## Table of formation energy, transverse speed of sound and lattice parameter a: crystals of space group Fm-3m that contain platinum

For this table we calculated the formation energy, transverse speed of sound and lattice parameter a of 14 crystals of space group Fm-3m that contain platinum, using PET-OMat-S as implemented in UPET 0.3.1. No calculation was needed for the mean atomic mass, because it is set by the formula of each crystal.

| crystal | formation energy (eV/atom) | transverse speed of sound (km/s) | mean atomic mass (u) | a (Å) |
|---|---|---|---|---|
| Al7Pt | −0.2318 | 2.55 | 48.0 | 7.9386 |
| K2PtCl6 | −1.4074 | 1.54 | 54.0 | 10.0113 |
| MnNi6Pt | −0.1021 | 2.92 | 75.3 | 7.2165 |
| FeNi6Pt | −0.0662 | 2.94 | 75.4 | 7.1900 |
| CoNi6Pt | −0.0172 | 2.95 | 75.8 | 7.1685 |
| Co7Pt | −0.0039 | 2.94 | 76.0 | 7.1889 |
| MnFePt6 | −0.2898 | 2.08 | 160.2 | 7.8339 |
| LiPt7 | −0.2588 | 1.93 | 171.6 | 7.8485 |
| CoPt7 | −0.0301 | 1.80 | 178.1 | 7.8586 |
| CuPt7 | −0.0747 | 1.68 | 178.6 | 7.8600 |
| AgPt7 | −0.0075 | 1.69 | 184.2 | 7.9564 |
| Pt7Sb | −0.1164 | 1.29 | 185.9 | 8.0398 |
| AuPt7 | 0.0228 | 1.47 | 195.3 | 7.9728 |
| Au7Pt | −0.0071 | 0.93 | 196.7 | 8.2552 |

As a rule of thumb for this set, the higher the transverse speed of sound, the smaller the lattice parameter a, with some exceptions. One exception is Al7Pt. Its transverse speed of sound is higher than that of LiPt7 (2.55 km/s against 1.93 km/s), yet its lattice parameter a is larger (7.9386 Å against 7.8485 Å).